Mean nearest-neighbour distance, density and formation energy of crystals that contain strontium, as calculated

For 13 crystals that contain strontium we calculated the mean nearest-neighbour distance, density and formation energy with SevenNet-l3i5 in SevenNet, and the table collects the results.

| crystal | mean nearest-neighbour distance (Å) | density (g/cm³) | formation energy (eV/atom) |
|---|---|---|---|
| SrCa2F6 (P-3m1) | 2.3870 | 3.49 | -3.97 |
| Sr6SiGeO2 (Imm2) | 2.6908 | 4.17 | -1.37 |
| Sr2MgZnF8 (P4/mmm) | 2.3134 | 4.22 | -3.30 |
| SrTiN2 (P-6m2) | 2.2704 | 4.32 | -0.43 |
| SrCa2Zr3O9 (P4/mmm) | 2.2548 | 4.46 | -3.10 |
| SrCaZr2O6 (P4/mmm) | 2.2578 | 4.62 | -3.12 |
| SrLi2TaNbO7 (P4/mmm) | 2.0579 | 5.47 | -2.71 |
| SrLaCuBO5 (P4bm) | 1.8511 | 5.50 | -2.48 |
| SrNbO3 (I4/mcm) | 2.1829 | 5.59 | -2.76 |
| Sr2SnPbO6 (Fm-3m) | 2.2512 | 6.65 | -1.88 |
| Sr2HfTiN4 (C2/m) | 2.3047 | 6.84 | -1.28 |
| Sr3Hf2SnO9 (P4/mmm) | 2.2307 | 6.93 | -2.98 |
| SrHf2SnO6 (Amm2) | 2.1220 | 7.59 | -2.94 |

Roughly speaking, the crystals with the larger mean nearest-neighbour distance are the ones with the lower density, though there are exceptions. Sr2HfTiN4 and SrLi2TaNbO7 go against the trend. Sr2HfTiN4 has the larger mean nearest-neighbour distance of the two (2.3047 Å versus 2.0579 Å), but its density of 6.84 g/cm³ is higher than the 5.47 g/cm³ we get for SrLi2TaNbO7. Look also at Sr3Hf2SnO9 and SrLaCuBO5. Here Sr3Hf2SnO9 has the larger mean nearest-neighbour distance, 2.2307 Å against 1.8511 Å, while its density, at 6.93 g/cm³, is higher than that of SrLaCuBO5, which is 5.50 g/cm³. SrTiN2 and Sr2SnPbO6 have nearly the same mean nearest-neighbour distance, 2.2704 Å and 2.2512 Å, but their density differs clearly: 4.32 g/cm³ against 6.65 g/cm³. The 3 crystals that contain hafnium have a mean density of 7.12 g/cm³. For the rest, the mean is 4.85 g/cm³. The density spans from 3.49 g/cm³ for SrCa2F6 up to 7.59 g/cm³ for SrHf2SnO6.